**Calculated band gaps for crystals of space group R3 that contain silicon**

For 11 crystals of space group R3 that contain silicon, band gaps were calculated with r2SCAN using GPAW 26.7.0. The results are given below. The crystal structures were relaxed beforehand with PBEsol. Mean atomic masses are obtained from the formulas, not from the calculations.

| crystal | mean atomic mass (u) | band gap (eV) |
|---|---|---|
| MgZnSi2O6 | 24.18 | 5.412 |
| TaCr3Si4 | 56.16 | 0.000 |
| HfZn2SiO6 | 43.33 | 4.227 |
| Zn2SiSnO6 | 37.35 | 2.783 |
| Co4Si3Ge | 49.08 | 0.000 |
| Ru4SiGe3 | 81.28 | 0.200 |
| Sr3Ga3SiGe2H3 | 54.03 | 0.718 |
| Mg2SiSnO6 | 29.14 | 3.993 |
| MgZnSiSnO6 | 33.25 | 3.323 |
| Co3IrSi3Ge | 65.74 | 0.000 |
| Ni3PtSi4 | 60.44 | 0.000 |

A larger band gap is mostly accompanied by a lower mean atomic mass. Compare Ru4SiGe3 (band gap 0.200 eV, mean atomic mass 81.28 u) with TaCr3Si4 (band gap 0.000 eV, mean atomic mass 56.16 u). Here the crystal with the larger band gap has the higher mean atomic mass. The comparison of HfZn2SiO6 with MgZnSiSnO6 gives a further deviation. Although the band gap of HfZn2SiO6 is larger (4.227 eV against 3.323 eV), the mean atomic mass of HfZn2SiO6 is higher (43.33 u against 33.25 u). Of the crystals in the table, 5 contain oxygen. Their mean band gap is 3.948 eV, compared with 0.153 eV for the others.